We calculated the ionisation energy, band gap and electron affinity of 6 films that contain tellurium using PW91 as implemented in GPAW 26.7.0. The table below collects the values. The atomic positions and cells came from an earlier relaxation with PBEsol.

| crystal | crystal structure | film | ionisation energy (eV) | band gap (eV) | electron affinity (eV) |
|---|---|---|---|---|---|
| Te3Se2O10(001) | – | 9 Å, Se at the surface | 6.17 | 2.4 | 3.79 |
| TeO2(001) | – | 9 Å, Te at the surface | 5.32 | 2.4 | 2.88 |
| BaPbTe2(110) | – | 10 Å, Pb at the surface | 5.31 | 0.9 | 4.46 |
| CdTe(110) | zinc blende | 13.8 Å | 5.28 | 1.2 | 4.04 |
| Be3Te2S(110) | – | 12 Å, S at the surface | 5.13 | 1.6 | 3.54 |
| PbTe(001) | rock salt | 9.7 Å | 4.39 | 0.8 | 3.55 |

No crystal in the table exceeded the ionisation energy of Te3Se2O10(001), which came to 6.17 eV, and none fell below the 4.39 eV of PbTe(001). The ionisation energy and the band gap tended to go up together in this table. Not every pair followed this tendency. BaPbTe2(110) had the higher ionisation energy (5.31 eV against 5.13 eV for Be3Te2S(110)), yet its band gap was smaller: 0.9 eV against 1.6 eV. Although the ionisation energy of TeO2(001) (5.32 eV) was close to that of BaPbTe2(110) (5.31 eV), their band gaps differed markedly, at 2.4 eV and 0.9 eV.